Maximum atomic spin moment, formation energy and volume per atom for a set of crystals of space group P4_2/mnm that contain oxygen

The table lists maximum atomic spin moment, formation energy and volume per atom for 7 crystals of space group P4_2/mnm that contain oxygen, calculated with PBE+U in VASP 6.6.1. Unlike the other columns, the mean atomic mass is fixed by the formula alone.

| crystal | mean atomic mass (u) | max. spin moment of an atom (μB) | formation energy (eV/atom) | volume per atom (Å³) |
|---|---|---|---|---|
| Ni2SeO6 | 32.5 | 1.57 | −0.945 | 10.1 |
| K6Co2O5 | 33.3 | 2.52 | −1.435 | 20.4 |
| Cs2Mn4Zn2O7 | 48.6 | 4.54 | −1.756 | 15.6 |
| LiMnAg2O3 | 46.5 | 3.83 | −1.190 | 13.8 |
| NaLi2FeO3 | 20.1 | 3.01 | −1.789 | 11.7 |
| Rb2Zn2Ni4O7 | 43.2 | 1.76 | −1.301 | 13.4 |
| V2OsO6 | 43.1 | 1.45 | −2.084 | 10.7 |

In this table, a larger volume per atom usually comes with a larger maximum atomic spin moment. The tendency fails for K6Co2O5 compared with LiMnAg2O3. Its volume per atom is larger (20.4 Å³ against 13.8 Å³), but its maximum atomic spin moment is smaller (2.52 μB against 3.83 μB). Cs2Mn4Zn2O7 has the largest maximum atomic spin moment in the table (4.54 μB), and V2OsO6 has the smallest maximum atomic spin moment (1.45 μB).